Lithium vacancies in crystals that contain oxygen: maximum gap near the Fermi level, defect formation energy and maximum atomic spin moment

The table below lists the maximum gap near the Fermi level, defect formation energy and maximum atomic spin moment of 7 lithium vacancies in crystals that contain oxygen, calculated with PBE in Quantum ESPRESSO 7.5.

| crystal | crystal structure | defect | max. gap near the Fermi level (eV) | defect formation energy (eV) | max. spin moment of an atom (μB) |
|---|---|---|---|---|---|
| Li2IrReO6 | R-3 | Li vacancy, cell of 39 atoms | 0.215 | 3.12 | 0.18 |
| Li2NbCo3O8 | P6_3mc | Li vacancy (site 1 of 2), cell of 27 atoms | 0.745 | 3.78 | 0.14 |
| Li2HfWO6 | R3 | Li vacancy (3-fold site), cell of 39 atoms | 2.864 | 4.81 | 0.13 |
| NaLiTa2O6 | R3 | Li vacancy, cell of 39 atoms | 3.155 | 4.66 | 0.07 |
| LiNbO3 | R3c | Li vacancy, cell of 39 atoms | 3.326 | 5.03 | 0.09 |
| Li16Nb2N8O | R-3 | Li vacancy (next to 5 Li, 3 N and 1 O), cell of 26 atoms | 3.406 | 2.39 | 0.14 |
| Li6BrClO2 | P4/mmm | Li vacancy (2-fold site), cell of 29 atoms | 4.563 | 3.65 | 0.25 |

The highest defect formation energy in the table belongs to the Li vacancy in LiNbO3 (5.03 eV), the lowest to the Li vacancy in Li16Nb2N8O (2.39 eV). As a rule, the higher the defect formation energy, the smaller the maximum atomic spin moment, though not without exceptions. One pair that goes against it is the Li vacancy in Li6BrClO2 (defect formation energy 3.65 eV, maximum atomic spin moment 0.25 μB) and the Li vacancy in Li16Nb2N8O (defect formation energy 2.39 eV, maximum atomic spin moment 0.14 μB). The Li vacancy in Li6BrClO2 has the higher defect formation energy, yet its maximum atomic spin moment is larger. These are neutral defects, and their energies refer to exchange of atoms with the pure elements.